### Results for point defects in crystals that contain carbon: substitution energy and density of states near the Fermi level

In the table that follows, 8 point defects in crystals that contain carbon are listed together with their substitution energy and density of states near the Fermi level. These values were not measured but calculated, with PBE in CP2K 2026.2.

```
crystal,crystal structure,defect,substitution energy (eV),DOS within 0.4 eV of the Fermi level (states/eV per atom)
Zr2HfCN2,P3m1,"Ti-doped, cell of 24 atoms",0.604,0.307
TaSiC2,P3m1,"P-doped, cell of 36 atoms",-0.537,0.354
Ta4NbC5,C2/m,"N-doped, cell of 30 atoms",-0.932,0.324
ZrTa2WC4,Cmmm,"Nb-doped, cell of 32 atoms",-1.251,0.317
TiNbInC,P-6m2,"N-doped, cell of 32 atoms",-1.258,0.405
TiTa2C3,P-3m1,"N-doped, cell of 24 atoms",-1.299,0.333
HfMoC,P3m1,"N-doped, cell of 27 atoms",-1.326,0.532
TaNbC2,P-6m2,"O-doped, cell of 32 atoms",-2.424,0.248
```

The density of states near the Fermi level and the substitution energy did not show any clear connection here. The mean substitution energy was −1.538 eV for the 3 crystals that contain niobium and −0.762 eV for the others. Each defect was neutral, and its energy was taken relative to the pure elements with which atoms were exchanged.